**Calculated density, density of states near the Fermi level and mean nearest-neighbour distance of crystals of three elements**

The following values of density, density of states near the Fermi level and mean nearest-neighbour distance were calculated for 11 crystals of three elements with r2SCAN, using GPAW.

```json
[
  {"crystal": "Zn2PBr (P-6m2)", "density (g/cm³)": 4.576, "DOS within 0.2 eV of the Fermi level (states/eV per atom)": 0.12, "mean nearest-neighbour distance (Å)": 2.49},
  {"crystal": "Li2LaAl (Heusler)", "density (g/cm³)": 3.474, "DOS within 0.2 eV of the Fermi level (states/eV per atom)": 0.28, "mean nearest-neighbour distance (Å)": 3.03},
  {"crystal": "OsRe2B2 (P4/mbm)", "density (g/cm³)": 17.822, "DOS within 0.2 eV of the Fermi level (states/eV per atom)": 0.51, "mean nearest-neighbour distance (Å)": 2.14},
  {"crystal": "Sc2PCl (Fmmm)", "density (g/cm³)": 3.200, "DOS within 0.2 eV of the Fermi level (states/eV per atom)": 0.69, "mean nearest-neighbour distance (Å)": 2.61},
  {"crystal": "LiGa2Co (Heusler)", "density (g/cm³)": 6.903, "DOS within 0.2 eV of the Fermi level (states/eV per atom)": 0.51, "mean nearest-neighbour distance (Å)": 2.52},
  {"crystal": "WCO (C2/m)", "density (g/cm³)": 12.448, "DOS within 0.2 eV of the Fermi level (states/eV per atom)": 0.34, "mean nearest-neighbour distance (Å)": 1.89},
  {"crystal": "Zr3CN2 (Immm)", "density (g/cm³)": 7.021, "DOS within 0.2 eV of the Fermi level (states/eV per atom)": 0.28, "mean nearest-neighbour distance (Å)": 2.30},
  {"crystal": "TaVC2 (P-6m2)", "density (g/cm³)": 10.540, "DOS within 0.2 eV of the Fermi level (states/eV per atom)": 0.45, "mean nearest-neighbour distance (Å)": 2.14},
  {"crystal": "Mn2Pd5Pt (P4/mmm)", "density (g/cm³)": 11.577, "DOS within 0.2 eV of the Fermi level (states/eV per atom)": 0.82, "mean nearest-neighbour distance (Å)": 2.77},
  {"crystal": "Mg2AgGe (F-43m)", "density (g/cm³)": 4.992, "DOS within 0.2 eV of the Fermi level (states/eV per atom)": 0.45, "mean nearest-neighbour distance (Å)": 2.91},
  {"crystal": "CoPtO2 (R-3m)", "density (g/cm³)": 11.542, "DOS within 0.2 eV of the Fermi level (states/eV per atom)": 0.11, "mean nearest-neighbour distance (Å)": 1.92}
]
```

OsRe2B2 shows the highest density, 17.822 g/cm³, while Sc2PCl shows the lowest density, 3.200 g/cm³. Where the mean nearest-neighbour distance is larger, the density is usually lower. Mn2Pd5Pt and Zn2PBr run against this tendency: Mn2Pd5Pt has the larger mean nearest-neighbour distance (2.77 Å against 2.49 Å), yet its density is higher (11.577 g/cm³ against 4.576 g/cm³).